### Crystals of space group Pm-3m: calculated density and volume per atom

Here we look at 6 crystals of space group Pm-3m. Their density and volume per atom, given in the table, come from calculations with MACE-MPA-0 carried out in MACE. Only the mean atomic mass does not stem from the calculations, since the formula already determines it.

```
crystal	mean atomic mass (u)	density (g/cm³)	volume per atom (Å³)
Cr3CuC	46.31	6.85	11.226
ZnFe3C	48.99	7.50	10.848
Ba7CaZr8O24	52.88	5.74	15.293
Hf3TiO8	59.28	9.34	10.538
CdSn3S4	74.60	5.14	24.094
Ge4Te3S	88.17	5.73	25.536
```

Of all the crystals in the table, Ge4Te3S has the largest volume per atom, 25.536 Å³, and Hf3TiO8 the smallest, 10.538 Å³. As a rule, though not without exceptions, a higher density goes together with a smaller volume per atom in this table. Ge4Te3S and CdSn3S4 go against this tendency. Ge4Te3S has the higher density (5.73 g/cm³ against 5.14 g/cm³), yet its volume per atom is larger: 25.536 Å³ against 24.094 Å³. Why is Ge4Te3S denser than CdSn3S4 when its atoms have more room? The answer is the mass of those atoms. With a mean atomic mass of 88.17 u, against 74.60 u for CdSn3S4, the numerator in mean atomic mass over volume per atom grows by more than the denominator, and the density of Ge4Te3S comes out higher. Although the density of Ba7CaZr8O24 (5.74 g/cm³) is close to that of Ge4Te3S (5.73 g/cm³), the two crystals differ clearly in volume per atom, with 15.293 Å³ and 25.536 Å³.